## Worked example: mean nearest-neighbour distance and ionisation energy of single layers

Consider the 7 single layers in the table below, whose mean nearest-neighbour distance and ionisation energy have been obtained from RPBE calculations run in Quantum ESPRESSO.

| crystal | mean nearest-neighbour distance (Å) | ionisation energy (eV) |
|---|---|---|
| VS2 | 2.38 | 5.871 |
| InSe | 2.71 | 5.839 |
| MoS2 | 2.42 | 5.819 |
| MoSe2 | 2.56 | 5.230 |
| WMoSe4 | 2.56 | 5.119 |
| MoTe2 | 2.76 | 4.788 |
| WMoTe4 | 2.76 | 4.651 |

As a rule, though not without exceptions, a higher ionisation energy goes together with a smaller mean nearest-neighbour distance in this table. One exception is InSe compared with MoSe2. Its ionisation energy of 5.839 eV exceeds the 5.230 eV of MoSe2, while its mean nearest-neighbour distance of 2.71 Å is larger than the 2.56 Å of MoSe2.